Crystals that contain iron compared by minimum optical phonon frequency and maximum zone-centre phonon frequency without LO shift

Here we compare 16 crystals that contain iron by their minimum optical phonon frequency and maximum zone-centre phonon frequency without LO shift. The values are not measured but calculated, with PET-OMat-S in UPET. Note the difference in kind: the mean atomic mass comes from the formula, not from the calculations.

```
crystal      structure  mean atomic mass (u)  min. optical phonon at Γ (cm⁻¹)  max. phonon at Γ, no LO shift (cm⁻¹)
FeTe         NiAs type                  91.7                               86                                166.91
Fe2Co3Ag3         P4mm                  76.5                               89                                233.54
Fe5Co2Ni2Pd     P4/mmm                  62.1                               77                                248.90
FeNi3PtIr3       P-4m2                 125.5                               97                                248.91
FeCo6Sb         P4/mmm                  66.4                              111                                272.47
Fe2Co3Pt          Cmmm                  80.6                              -52                                272.76
Fe8Co3Ni         Pm-3m                  56.9                              108                                283.54
MnFeCo3Pd3        R-3m                  75.9                               53                                286.60
MnFeGe2           P2_1                  64.0                              118                                300.99
NaFeNiAs2        I-4m2                  57.5                              122                                307.03
MgZnFeNi          Pmm2                  51.1                               98                                329.64
LiFeF4            Cmmm                  23.1                               33                                515.79
Fe3GeN            Cmcm                  50.8                              109                                580.36
Fe3RuN              C2                  56.5                             -126                                620.57
CrFeO3             R-3                  31.2                              185                                650.21
La2TiFeO6       P4/mmm                  47.8                              -74                                665.14
```

Knowing the minimum optical phonon frequency of a crystal in this table tells us little about its mean atomic mass. The highest minimum optical phonon frequency in the table belongs to CrFeO3, at 185 cm⁻¹, and the lowest to Fe3RuN, at -126 cm⁻¹.

In the table, a negative frequency stands for an imaginary one. An imaginary frequency shows that the structure is not stable in this form.